We calculate the electron affinity and band gap of 8 films with (110) faces with HSE06 in VASP, and the table below gives the results. All structures have already been relaxed with r2SCAN, and we use them as they are.

| crystal | crystal structure | film | electron affinity (eV) | band gap (eV) |
|---|---|---|---|---|
| CuBr(110) | zinc blende | 8.1 Å | 3.337 | 2.89 |
| CsNa2Bi(110) | Heusler | 11.5 Å | 2.030 | 0.45 |
| AlN(110) | zinc blende | 9.3 Å | 2.592 | 3.90 |
| HgSe(110) | zinc blende | 6.5 Å | 4.373 | 1.42 |
| InAs(110) | zinc blende | 10.8 Å | 3.973 | 1.26 |
| AlAs(110) | – | 14 Å, As at the surface | 4.247 | 1.54 |
| TiO2(110) | rutile | 13.0 Å | 4.784 | 3.56 |
| CuCl(110) | zinc blende | 3.8 Å | 2.734 | 3.10 |

Of all entries, TiO2(110) shows the largest electron affinity (4.784 eV) and CsNa2Bi(110) the smallest electron affinity (2.030 eV). Sorting by band gap leaves the electron affinity without a clear pattern.